# Calculated density, band gap and mean nearest-neighbour distance, crystals that contain tellurium

This data set holds 10 crystals that contain tellurium with their density, band gap and mean nearest-neighbour distance, all calculated with SCAN+rVV10 using VASP.

| crystal | structure | density (g/cm³) | band gap (eV) | mean nearest-neighbour distance (Å) |
|---|---|---|---|---|
| MgTe | P4_2/mnm | 3.63 | 2.988 | 2.768 |
| ZnAlSbTe | R3m | 4.96 | 1.434 | 2.625 |
| Cd2TeS | P-4m2 | 5.41 | 0.775 | 2.626 |
| CdTe | P3_121 | 6.51 | 0.381 | 2.829 |
| Cd2HgTe3 | Imm2 | 6.54 | 0.313 | 2.806 |
| Pt3Te4Se2 | R3 | 10.07 | 0.000 | 2.604 |
| HgTe | wurtzite | 8.06 | 0.000 | 2.799 |
| SiTe2 | CdI2 type | 5.59 | 0.000 | 2.701 |
| TeO2 | Aea2 | 6.31 | 0.000 | 1.925 |
| HfTeSe | C2/m | 7.58 | 0.000 | 2.725 |

In most pairs of crystals, the one with the larger band gap had the lower density. Not every pair followed it. Cd2HgTe3 had a larger band gap than SiTe2 (0.313 eV against 0.000 eV), but a density of 6.54 g/cm³, which was higher than the 5.59 g/cm³ of SiTe2.